Calculated minimum optical phonon frequency, density of states near the Fermi level, maximum zone-centre phonon frequency without LO shift and formation energy of crystals that contain yttrium

The 9 crystals that contain yttrium in the table were treated with r2SCAN in GPAW, and their minimum optical phonon frequency, density of states near the Fermi level, maximum zone-centre phonon frequency without LO shift and formation energy are given as calculated.

```
crystal,structure,min. optical phonon at Γ (cm⁻¹),DOS within 0.2 eV of the Fermi level (states/eV per atom),"max. phonon at Γ, no LO shift (cm⁻¹)",formation energy (eV/atom)
YB6,Pm-3m,116,0.12,1349.7,-0.468
YIn3,Cu3Au type,92,0.45,166.5,-0.554
YAg,Cmcm,89,0.79,146.7,-0.332
YTlAu2,Heusler,69,0.42,125.0,-0.641
YInAu2,Heusler,68,0.39,149.1,-0.803
YCdAu2,Heusler,65,0.50,153.9,-0.744
YSn3,Cu3Au type,62,0.52,146.5,-0.407
YIr2,cubic Laves,55,0.56,210.4,-0.887
YSn2,cubic Laves,-52,0.81,177.3,-0.217
```

The minimum optical phonon frequency broadly decreases as the density of states near the Fermi level increases across the table. YAg is an exception: its density of states near the Fermi level is higher than that of YCdAu2 (0.79 states/eV per atom against 0.50 states/eV per atom), yet its minimum optical phonon frequency is higher (89 cm⁻¹ against 65 cm⁻¹). The same irregularity appears for YIn3 relative to YInAu2: a higher density of states near the Fermi level of 0.45 states/eV per atom, compared with 0.39 states/eV per atom, goes with a higher minimum optical phonon frequency of 92 cm⁻¹, compared with 68 cm⁻¹. The minimum optical phonon frequency ranges from -52 cm⁻¹ for YSn2 to 116 cm⁻¹ for YB6.

The phonon frequencies listed here follow the usual convention: imaginary frequencies appear as negative values, and their presence means the structure is not stable as given.